Summary of bulk modulus, elastic constant C13, minimum direct gap and Poisson's ratio in crystals of three elements

Below are 9 crystals of three elements with their bulk modulus, elastic constant C13, minimum direct gap and Poisson's ratio, all computed at the PBEsol level using CP2K 2026.2.

\begin{tabular}{lrrrr}
\hline
crystal & bulk modulus (GPa) & C13 (GPa) & minimum direct gap (eV) & Poisson's ratio \\
\hline
YGaN2 (P-4m2) & 136 & 118 & 1.66 & 0.39 \\
YInN2 (P3m1) & 112 & 98 & 0.72 & 0.36 \\
HfCdN2 (P3m1) & 178 & 97 & 1.17 & 0.34 \\
InPO4 (I4\_1/amd) & 144 & 122 & 2.74 & 0.32 \\
RbClO4 (P4\_2/nmc) & 14 & 4 & 5.04 & 0.32 \\
Sc3AlO6 (R3) & 192 & 117 & 4.49 & 0.29 \\
K3IBr2 (P-6m2) & 14 & 8 & 3.35 & 0.29 \\
Ti3SnS8 (P-4) & 18 & 17 & 1.35 & 0.26 \\
Ge7Te6Se (R3) & 41 & 24 & 0.33 & 0.22 \\
\hline
\end{tabular}

The highest elastic constant C13 in the table belongs to InPO4 (122 GPa), the lowest to RbClO4 (4 GPa). On the whole, entries whose elastic constant C13 is higher also show a higher bulk modulus. YGaN2 runs against this trend: its elastic constant C13 is higher than that of HfCdN2 (118 GPa against 97 GPa), yet its bulk modulus, at 136 GPa, is lower than the 178 GPa of HfCdN2. A further case is InPO4 against Sc3AlO6. With 122 GPa, InPO4 has the higher elastic constant C13 (against 117 GPa), but its bulk modulus is lower, at 144 GPa compared with 192 GPa. Averaged over the 3 entries that contain nitrogen, the elastic constant C13 is 104 GPa. For the rest it is 49 GPa.